Each row is one of 10 crystals with the zinc-blende structure. The columns give lattice parameter a and Fermi velocity. Every value was calculated with r2SCAN+D3(BJ), using VASP 6.6.1.

| crystal | a (Å) | mean Fermi velocity (×10⁵ m/s) |
|---|---|---|
| AsTe | 6.54 | 7.2 |
| CuSe | 5.41 | 5.5 |
| LuS | 5.90 | 6.5 |
| AlIn | 6.24 | 8.2 |
| AsS | 5.88 | 7.3 |
| CuS | 5.13 | 5.2 |
| YCl | 6.18 | 2.0 |
| HgI | 7.17 | 3.6 |
| HgF | 5.55 | 6.3 |
| BiI | 7.45 | 3.7 |

The Fermi velocity and the lattice parameter a show no clear relation in this table. At the top of the Fermi velocity range is AlIn, with 8.2 ×10⁵ m/s. At the bottom is YCl, with 2.0 ×10⁵ m/s.